Calculations with GPAW 26.7.0 at the WC level furnish the degrees of spin polarisation near the Fermi level of the 12 crystals of two elements collected in the following table. Before these calculations, the structures were relaxed using PBE. Unlike the other columns, the mean atomic mass is fixed by the formula alone and was not calculated.

```
crystal   structure  mean atomic mass (u)  degree of spin polarisation (%)
CoPt      CsCl type                127.01                             85.3
CoRh           R-3m                 80.92                             25.5
Fe2Sb        P4/nmm                 77.82                             30.6
Co2Rh          C2/m                 73.59                             37.9
Fe2As        P4/nmm                 62.20                             71.3
MnCu3        P4/mmm                 61.39                             45.0
FeNi         P4/mmm                 57.27                             40.9
FeNi           R-3m                 57.27                             54.7
Fe3Ni2         Immm                 56.98                             48.2
Fe3Ni    Cu3Au type                 56.56                             37.5
Fe2P         P4/nmm                 47.55                             52.9
FeB            Pnma                 33.33                             74.2
```

Within this table, the mean atomic mass and the degree of spin polarisation near the Fermi level show no clear relation to one another. The degree of spin polarisation near the Fermi level ranges from 25.5 % for CoRh to 85.3 % for CoPt. Replacing one element by the one below it in the same group does not change the degree of spin polarisation near the Fermi level in a consistent direction, as the series Fe2P 52.9 %, Fe2As 71.3 %, Fe2Sb 30.6 % shows. A similar mean atomic mass does not guarantee a similar degree of spin polarisation near the Fermi level: Fe2As (62.20 u) and MnCu3 (61.39 u) have degrees of spin polarisation near the Fermi level of 71.3 % and 45.0 % respectively.